10 crystals that contain aluminium listed. Their formation energy, band gap and mean nearest-neighbour distance were calculated with r2SCAN+D3(BJ), run in the unnamed plane-wave code. Not computed: mean atomic mass. It is fixed by the formula.

| crystal | formation energy (eV/atom) | band gap (eV) | mean atomic mass (u) | mean nearest-neighbour distance (Å) |
|---|---|---|---|---|
| Al2In2BiAs3 (Amm2) | -0.31 | 0.00 | 90 | 2.5494 |
| Ta2Al5Cu (P4/mmm) | -0.23 | 0.00 | 70 | 2.6762 |
| LiAl (Fd-3m) | -0.21 | 0.00 | 17 | 2.7225 |
| Al2InAsN2 (P3m1) | -0.48 | 0.00 | 45 | 2.0580 |
| Al5W (R32) | -0.18 | 0.00 | 53 | 2.7001 |
| AlGa2Au3Se3S3 (Cm) | -0.38 | 0.00 | 91 | 2.3774 |
| AlInS2O (C2) | -1.41 | 0.76 | 44 | 2.1531 |
| AlB3PN3 (Pmm2) | -0.63 | 1.84 | 17 | 1.5412 |
| Al2Ga2SnO8 (C2/m) | -2.51 | 3.79 | 34 | 1.8358 |
| LaAlO3 (Imma) | -3.68 | 4.24 | 43 | 2.0162 |

Sorting by mean nearest-neighbour distance roughly sorts by formation energy too. A larger mean nearest-neighbour distance mostly goes with a higher formation energy. One case that does not fit: LaAlO3 against AlB3PN3. The mean nearest-neighbour distance of LaAlO3 is larger (2.0162 Å against 1.5412 Å). Its formation energy is lower (-3.68 eV/atom against -0.63 eV/atom). The 3 crystals that contain oxygen average -2.53 eV/atom in formation energy. The others average -0.35 eV/atom.